Each row of the table is one of 8 films that contain titanium, and the columns give the mean nearest-neighbour distance, electron affinity and surface energy. These numbers were not measured but calculated, with r2SCAN in the unnamed plane-wave code.

```
crystal         crystal structure    film  mean nearest-neighbour distance (Å)  electron affinity (eV)  surface energy (J/m²)
ZrTiVN3(11-20)               P3m1   9.1 Å                               2.0121                   2.788                   2.39
Sr2ZrTiO6(100)               I4/m  11.2 Å                               2.0480                   2.927                   1.19
ThTi2O6(010)                 C2/m   7.6 Å                               1.8856                   3.135                   0.98
Sr2TiSnO6(100)               I4/m   8.5 Å                               2.0376                   3.461                   1.27
ZrTiO4(001)                  P2/c  10.2 Å                               1.9300                   3.620                   1.17
TiPtGe(110)          half-Heusler  10.5 Å                               2.5208                   4.275                   2.13
BaTiAg2S4(010)               I222   7.0 Å                               2.4274                   4.327                   0.26
TiO2(100)                    Pbcn  11.3 Å                               1.8460                   5.204                   1.47
```

Of all the crystals in the table, ZrTiVN3(11-20) has the highest surface energy, at 2.39 J/m², and BaTiAg2S4(010) has the lowest surface energy, at 0.26 J/m². If we compare the electron affinity with the surface energy, no clear pattern appears. Knowing one of them here does not tell us much about the other.